Results for crystals of space group C2/m: density and mean nearest-neighbour distance

The table below lists the density and mean nearest-neighbour distance of 7 crystals of space group C2/m, as they were calculated with PBE in CP2K 2026.2. No calculation was needed for the mean atomic mass, which was obtained from the formula of each crystal.

```
crystal     density (g/cm³)  mean atomic mass (u)  mean nearest-neighbour distance (Å)
KYC4                   2.66                 29.34                                 1.76
Zr2Ti3N5               6.10                 39.61                                 2.14
SiGe7                  4.71                 67.06                                 2.46
HgPtSe2                8.18                138.40                                 2.49
Ti3GeO8                4.52                 28.69                                 1.94
Sr2ZrAs4C              5.51                 72.27                                 2.74
Hf4Al6CuAu             9.21                 94.70                                 2.73
```

As a tendency, the mean atomic mass increased along with the density across the table. An exception was found in Zr2Ti3N5 and SiGe7. Although the density was higher for Zr2Ti3N5 (6.10 g/cm³) than for SiGe7 (4.71 g/cm³), the mean atomic mass of Zr2Ti3N5 was lower: 39.61 u against 67.06 u. SiGe7 was the less dense of the two even though its atoms were heavier. The reason was the room they took up: the volume per atom was 23.6 Å³, against 10.8 Å³ for Zr2Ti3N5, and density is the mean atomic mass divided by the volume per atom.